Each of the 11 crystals of space group R3m in the table was calculated with PBE using VASP 6.6.1, and the columns give their effective electron mass and effective hole mass.

| crystal | electron mass (mₑ) | hole mass (mₑ) |
|---|---|---|
| YSc2Al2N5 | 0.33 | 0.43 |
| Sc2GaInN4 | 0.20 | 0.55 |
| Al2SbP | 0.15 | 0.22 |
| Al3In2Sb5 | 0.03 | 0.08 |
| Al3Ga4As7 | 0.04 | 0.13 |
| Sc3AlGaN5 | 0.40 | 0.64 |
| Sr2ZrHfO6 | 0.64 | 1.35 |
| Zn5Se2S3 | 0.14 | 0.33 |
| Cd5Se2S3 | 0.09 | 0.24 |
| ZnHgS2 | 0.06 | 0.15 |
| ZrSiC2 | 0.49 | 0.83 |

There is a general tendency in the table for the effective hole mass to be larger when the effective electron mass is larger. The trend does not hold for YSc2Al2N5 and Sc2GaInN4. With 0.33 mₑ, YSc2Al2N5 has the larger effective electron mass (against 0.20 mₑ for Sc2GaInN4), but its effective hole mass is smaller: 0.43 mₑ against 0.55 mₑ. Of the crystals listed, Sr2ZrHfO6 has the largest effective electron mass, 0.64 mₑ, and Al3In2Sb5 the smallest, 0.03 mₑ.